The density, mean nearest-neighbour distance and effective electron mass shown here for 15 crystals that contain phosphorus come from PBE+D3 calculations run in SIESTA 5.4.2. The mean atomic mass isn't a calculated result. It follows directly from the formula.

| crystal | structure | mean atomic mass (u) | density (g/cm³) | mean nearest-neighbour distance (Å) | electron mass (mₑ) |
|---|---|---|---|---|---|
| LiMgP | half-Heusler | 20.74 | 1.929 | 2.591 | 0.32 |
| AlP | zinc blende | 28.98 | 2.314 | 2.382 | 0.32 |
| Al7InP8 | R3m | 34.47 | 2.670 | 2.388 | 0.34 |
| AlP3O9 | Cc | 20.30 | 2.873 | 1.562 | 0.80 |
| BP | zinc blende | 20.89 | 2.943 | 1.971 | 0.31 |
| ZnPO3 | R3 | 28.87 | 3.488 | 1.675 | 1.35 |
| Al3InAs2P2 | R3m | 50.94 | 3.603 | 2.436 | 0.35 |
| MgZnPI | P3m1 | 61.89 | 3.619 | 2.469 | 0.21 |
| LiZnP | half-Heusler | 34.43 | 3.735 | 2.461 | 0.28 |
| ZnGeP2 | Pna2_1 | 49.99 | 4.064 | 2.355 | 0.35 |
| CaZn2P2 | P-3m1 | 46.56 | 4.111 | 2.530 | 0.32 |
| BeGeAsP | I2_12_12_1 | 46.88 | 4.142 | 2.241 | 0.33 |
| ZnCd3P8 | C222 | 54.20 | 4.201 | 2.343 | 0.28 |
| LiCdP | half-Heusler | 50.11 | 4.518 | 2.618 | 0.08 |
| AlGa4As4P | I-4m2 | 63.65 | 4.598 | 2.455 | 0.06 |

The mean atomic mass and the density mostly move together, so a higher mean atomic mass usually means a higher density. Not every pair fits. The mean atomic mass of Al3InAs2P2 is higher than that of CaZn2P2 (50.94 u against 46.56 u), and still the density of Al3InAs2P2 is lower (3.603 g/cm³ against 4.111 g/cm³). Although its atoms are heavier, Al3InAs2P2 is less dense than CaZn2P2. This comes down to volume per atom, which is 23.483 Å³ for Al3InAs2P2 and 18.807 Å³ for CaZn2P2. Density is mean atomic mass over volume per atom, and here the difference in volume outweighs the difference in mass.

Not all of these crystals are necessarily possible to make. Calculations of this kind can't tell, and some of them exist only on paper.